# Table of bulk modulus, elastic constant C11 and mean nearest-neighbour distance for crystals that contain strontium

Calculations with PET-MAD-S 1.6 in UPET gave the bulk modulus, elastic constant C11 and mean nearest-neighbour distance of the 14 crystals that contain strontium listed here.

```
crystal                    bulk modulus (GPa)  C11 (GPa)  mean nearest-neighbour distance (Å)
Sr2MgWO6 (Fm-3m)                       139.39     259.67                               2.1028
SrSnO3 (cubic perovskite)              160.47     322.22                               2.1989
SrZrO3 (cubic perovskite)              158.16     331.93                               2.2433
SrAgN (P4_2/mmc)                        73.87     194.72                               2.2670
SrAgHSe (P4/nmm)                        47.34      94.58                               2.6452
Sr2AsH (P4/mmm)                         38.12      80.54                               2.7088
NaSr2CBr (P4mm)                         20.61      62.85                               2.7312
SrMgSe2 (R-3m)                          54.85      91.34                               2.8771
SrMg2Sb2 (P-3m1)                        37.72      74.33                               2.9769
SrCl2 (fluorite)                        38.79      74.93                               3.0261
Sr3SeS2 (P-3m1)                         50.05      91.74                               3.0497
SrHfBiSb (R3m)                          51.50      92.56                               3.0523
BaSrGe6 (Fm-3m)                         50.23      82.72                               3.2105
BaSrBi (I4/mmm)                         23.68      44.61                               3.4554
```

Crystals with a larger mean nearest-neighbour distance tended to have a lower elastic constant C11. An exception was SrHfBiSb: its mean nearest-neighbour distance of 3.0523 Å was larger than the 2.7312 Å of NaSr2CBr, yet its elastic constant C11, 92.56 GPa, was higher than that of NaSr2CBr, 62.85 GPa.